The values of Fermi velocity, density of states near the Fermi level and density shown here for 8 crystals of three elements come from SCAN calculations carried out in GPAW. The column for mean atomic mass is derived from the formula alone and is not a calculated result.

| crystal | mean Fermi velocity (×10⁵ m/s) | DOS within 0.2 eV of the Fermi level (states/eV per atom) | mean atomic mass (u) | density (g/cm³) |
|---|---|---|---|---|
| LiAg2Ge (Heusler) | 11.2 | 0.23 | 74 | 7.75 |
| ZnAg2Ge (Heusler) | 9.7 | 0.30 | 88 | 8.79 |
| Li2GaRh (F-43m) | 8.3 | 0.31 | 47 | 5.96 |
| ZrCdCu2 (Heusler) | 6.0 | 0.32 | 83 | 8.69 |
| Cd2AgRh (Heusler) | 7.6 | 0.43 | 109 | 10.55 |
| ScInNi2 (Heusler) | 5.1 | 0.58 | 69 | 7.75 |
| VRuGe (P-6m2) | 4.4 | 0.65 | 75 | 9.00 |
| LiLu2Pt (Heusler) | 3.3 | 0.69 | 138 | 11.76 |

Broadly speaking, crystals whose density is higher mostly have a higher mean atomic mass too. One exception is VRuGe against ZnAg2Ge: VRuGe has the higher density (9.00 g/cm³ against 8.79 g/cm³), yet its mean atomic mass is lower, at 75 u compared with 88 u. The density is highest for LiLu2Pt and lowest for Li2GaRh, at 11.76 g/cm³ and 5.96 g/cm³ respectively.